What follows is a table of volume per atom and density of states at the Fermi level for 13 crystals that contain arsenic, computed with PBE in GPAW. The column for mean atomic mass doesn't depend on the calculations at all, only on the formula.

\begin{tabular}{lrrrr}
\hline
crystal & structure & mean atomic mass (u) & volume per atom (Å³) & DOS at the Fermi level (states/eV per atom) \\
\hline
TaAs2 & P6\_222 & 110.3 & 17.024 & 0.57 \\
ZnSiAsP & R3m & 49.8 & 21.009 & 0.27 \\
BaCo2As2 & I4/mmm & 81.0 & 20.010 & 0.71 \\
BaPd2As2 & I4/mmm & 100.0 & 21.882 & 0.43 \\
Mn4AsP3 & P-6m2 & 48.4 & 13.699 & 0.66 \\
AlInSbAs & R3m & 84.6 & 29.639 & 0.03 \\
Ga3Sb2As & P3m1 & 87.9 & 27.956 & 0.03 \\
BaNi2As2 & I4/mmm & 80.9 & 20.460 & 0.77 \\
CaInAs & P-62m & 76.6 & 26.035 & 0.52 \\
Mn4Sb3As & P-6m2 & 82.5 & 19.201 & 0.63 \\
GaInSbAs & R3m & 95.3 & 29.941 & 0.10 \\
BaZn2As2 & I4/mmm & 83.6 & 23.604 & 0.04 \\
AlGaAsN & P3m1 & 46.4 & 17.204 & 0.15 \\
\hline
\end{tabular}

Splitting the table, the 3 crystals that contain gallium average 0.09 states/eV per atom in density of states at the Fermi level, and the others 0.46 states/eV per atom. Mostly, the crystals with a higher density of states at the Fermi level show a smaller volume per atom. An exception shows up with BaNi2As2, whose density of states at the Fermi level of 0.77 states/eV per atom is higher than that of TaAs2 (0.57 states/eV per atom). Its volume per atom, 20.460 Å³, is nonetheless larger than the 17.024 Å³ of TaAs2.

Calculations like these do not show whether all of these crystals can actually be made, and some exist only on paper.